### Crystals of space group Imm2 that contain indium and their calculated maximum zone-centre phonon frequency without LO shift and density

The following table reports calculated maximum zone-centre phonon frequency without LO shift and density for 14 crystals of space group Imm2 that contain indium. The calculations were made with SevenNet-l3i5, and SevenNet 0.13.0 was used throughout.

\begin{tabular}{lrr}
\hline
crystal & max. phonon at Γ, no LO shift (cm⁻¹) & density (g/cm³) \\
\hline
Ga4InAs5 & 232.7 & 5.12 \\
Ga4InN5 & 639.3 & 6.14 \\
YSc2In2N5 & 559.0 & 6.18 \\
Al2Ga2InAs5 & 341.8 & 4.55 \\
ScAl2InO6 & 712.2 & 5.13 \\
AlGaInP3 & 392.2 & 3.72 \\
ScAlInN3 & 587.1 & 5.71 \\
In5Ni6Pd & 251.7 & 8.38 \\
CaAl2In2 & 291.4 & 4.36 \\
Al2Ga2InP5 & 397.2 & 3.53 \\
SrAl2In2 & 272.7 & 4.77 \\
AlIn2P2N & 442.0 & 4.60 \\
EuAl2In2 & 284.6 & 5.80 \\
Ga4InSb5 & 184.2 & 5.38 \\
\hline
\end{tabular}

At the upper end of the range in density stands In5Ni6Pd, with 8.38 g/cm³. At the lower end stands Al2Ga2InP5, with 3.53 g/cm³. For the crystals listed, knowledge of the density gives little indication of the maximum zone-centre phonon frequency without LO shift. Averaged over the 3 crystals that contain phosphorus, the density amounts to 3.95 g/cm³. For the others, the average is 5.59 g/cm³.

Whether each of these crystals can actually be prepared is not established by such calculations. Some are known only as theoretical structures.